For each of 15 crystals of space group Cm, the following table gives the minimum optical phonon frequency and volume per atom as calculated with PBEsol in the unnamed plane-wave code.

\begin{tabular}{lrr}
\hline
crystal & min. optical phonon at Γ (cm⁻¹) & volume per atom (Å³) \\
\hline
ZnCdHg4Te6 & 22 & 33.23 \\
In6SbAsP4 & 44 & 27.21 \\
Ga3SbAsP & 61 & 23.52 \\
Li2MgSiSe3S & 72 & 22.17 \\
ZnGaCuSe3 & 57 & 21.79 \\
AlInBAs3 & 61 & 20.82 \\
Ga5AsP4 & 75 & 20.59 \\
Ga7AsP6 & 70 & 20.45 \\
Al5Ga3As4N4 & 35 & 16.49 \\
Ga3SbN4 & 77 & 12.71 \\
MgZn3O4 & 98 & 11.80 \\
LuAl2GaO6 & 88 & 10.83 \\
NbW2CN2 & 180 & 10.31 \\
Sc2AlGaN4 & 134 & 10.09 \\
Ti3NbCN3 & 182 & 9.76 \\
\hline
\end{tabular}

Moving to entries with a higher minimum optical phonon frequency, one usually finds that the volume per atom is smaller. This does not hold for Li2MgSiSe3S compared with Al5Ga3As4N4. With a higher minimum optical phonon frequency, 72 cm⁻¹ versus 35 cm⁻¹, Li2MgSiSe3S nonetheless has a larger volume per atom, 22.17 Å³ versus 16.49 Å³.